## Overview of crystals of space group Cc that contain arsenic with calculated volume per atom and density

This table gives calculated values, not measured ones: the volume per atom and density of 12 crystals of space group Cc that contain arsenic, obtained with PBEsol in VASP.

```
crystal	volume per atom (Å³)	density (g/cm³)
Al3AsP2	21.243	2.8
ScAlAsP	23.872	3.1
Al3As2P	22.058	3.3
Al3Sb2As	27.020	4.1
Al2GaAs3	22.852	4.2
CdSiAsP	22.306	4.6
AlIn2As3	26.267	5.1
CdGeAsP	23.540	5.1
Ga3InAs4	23.989	5.4
In2CdSnAs3P	27.409	5.4
AgHgAsS3	21.490	6.2
Nb2AsP	16.325	7.4
```

Nb2AsP has the highest density in the table, at 7.4 g/cm³, and Al3AsP2 the lowest, at 2.8 g/cm³. In this table, the volume per atom and the density show no clear relation. The density follows from the mean atomic mass over the volume per atom. For a mass in u and a volume in Å³, the factor 1.6605 converts the quotient to g/cm³. Averaged over the 6 crystals that contain aluminium, the density is 3.8 g/cm³, compared with 5.7 g/cm³ for the rest.